For 14 single layers, energy above the bulk and minimum direct gap were calculated with PBE+D3(BJ), using GPAW.

```
crystal     energy above the bulk (J/m²)  minimum direct gap (eV)
HfO2                               0.330                      5.1
MgZnBr4                            0.210                      3.6
Y2Se3                              0.332                      2.5
ZrSn2S6                            0.332                      1.4
WS3                                0.404                      1.1
ZrHfS6                             0.402                      1.1
As2Se2S                            0.475                      1.1
BiAsTe2Se                          0.473                      1.0
CuTeBr                             0.403                      0.8
ZrGeTe4                            0.543                      0.7
ZrHf2Se4S2                         0.416                      0.7
ZrTiSnSe6                          0.419                      0.5
NaBiAsBr                           1.039                      0.4
Al2SbAs                            0.425                      0.2
```

The highest energy above the bulk belongs to NaBiAsBr (1.039 J/m²), the lowest to MgZnBr4 (0.210 J/m²). Where the energy above the bulk is higher, the minimum direct gap is usually smaller.

The trend fails for As2Se2S against ZrHf2Se4S2. Energy above the bulk: 0.475 J/m² and 0.416 J/m². Minimum direct gap: 1.1 eV and 0.7 eV. So As2Se2S has the higher energy above the bulk, yet its minimum direct gap is larger. ZrGeTe4 and Al2SbAs likewise go against the tendency. The energy above the bulk of ZrGeTe4 is higher (0.543 J/m² against 0.425 J/m²), and still its minimum direct gap is larger (0.7 eV against 0.2 eV).